Crystals of space group F222 that contain silicon: lattice parameter b and lattice parameter a from calculation

Using VASP at the PBE level, the lattice parameter b and lattice parameter a were worked out for 9 crystals of space group F222 that contain silicon, as the table shows.

| crystal | b (Å) | a (Å) |
|---|---|---|
| TiNiSi4 | 7.954 | 4.6888 |
| TiPdSi | 8.471 | 4.8844 |
| HfSiGe | 8.792 | 5.1482 |
| ZrTiSi2Ge2 | 8.680 | 5.0817 |
| HfNiSi2Ge2 | 8.171 | 5.0328 |
| TaNiSi4 | 8.088 | 4.5965 |
| TiMoSi2Ge2 | 8.527 | 4.8300 |
| TiMoSi4 | 8.288 | 4.6915 |
| HfTiSi4 | 8.451 | 4.9355 |

At one end of the range was HfSiGe, with a lattice parameter a of 5.1482 Å. At the other was TaNiSi4, with 4.5965 Å. Broadly, the crystals with the larger lattice parameters a were also those with the larger lattice parameters b. The tendency did not hold for HfNiSi2Ge2 and TiMoSi2Ge2. Although HfNiSi2Ge2 had the larger lattice parameter a, 5.0328 Å against 4.8300 Å, its lattice parameter b was smaller (8.171 Å against 8.527 Å). For the 4 crystals that contain germanium, the average lattice parameter a was 5.0232 Å. The remaining crystals averaged 4.7593 Å.